## Fermi velocity, density of states near the Fermi level and density computed for a set of crystals of space group Amm2

The Fermi velocity, density of states near the Fermi level and density given here for 7 crystals of space group Amm2 are results of PBEsol calculations run in GPAW 26.7.0.

| crystal | mean Fermi velocity (×10⁵ m/s) | DOS within 0.2 eV of the Fermi level (states/eV per atom) | density (g/cm³) |
|---|---|---|---|
| ZrTiCu2 | 1.92 | 1.17 | 7.1 |
| ScTaPt2 | 3.24 | 0.65 | 15.2 |
| YNbCoAu | 3.44 | 0.52 | 10.0 |
| YTaPt2 | 3.44 | 0.60 | 14.6 |
| ScNbGe2 | 3.56 | 0.58 | 6.8 |
| Ca2AgGe | 3.82 | 0.60 | 4.4 |
| Ca2GaSn | 4.38 | 0.32 | 4.0 |

Crystals with a higher density tend to have a lower Fermi velocity. The tendency does not hold for YTaPt2 and ZrTiCu2. Although YTaPt2 has a higher density, 14.6 g/cm³ against 7.1 g/cm³, its Fermi velocity of 3.44 ×10⁵ m/s is higher than the 1.92 ×10⁵ m/s of ZrTiCu2. The density ranges from 4.0 g/cm³ for Ca2GaSn to 15.2 g/cm³ for ScTaPt2.